The table below lists the volume per atom and basal-plane Drude plasma energy of 6 crystals of space group P6/mmm that contain gallium, as I calculated them with PBE in VASP 6.6.1.

```
crystal  volume per atom (Å³)  basal-plane Drude plasma energy (eV)
SrGa2                  26.324                                 4.184
LaGa2                  24.122                                 4.059
YGa2                   21.154                                 5.050
HfGa2                  17.480                                 4.185
TaGa2                  16.383                                 4.604
TiGa2                  15.973                                 3.715
```

The basal-plane Drude plasma energy of YGa2, 5.050 eV, is the highest in the table, and that of TiGa2, 3.715 eV, is the lowest. There is no clear tendency linking the basal-plane Drude plasma energy with the volume per atom among these crystals.

The densities here are probably slightly too low, since PBE usually gives volumes slightly larger than measured.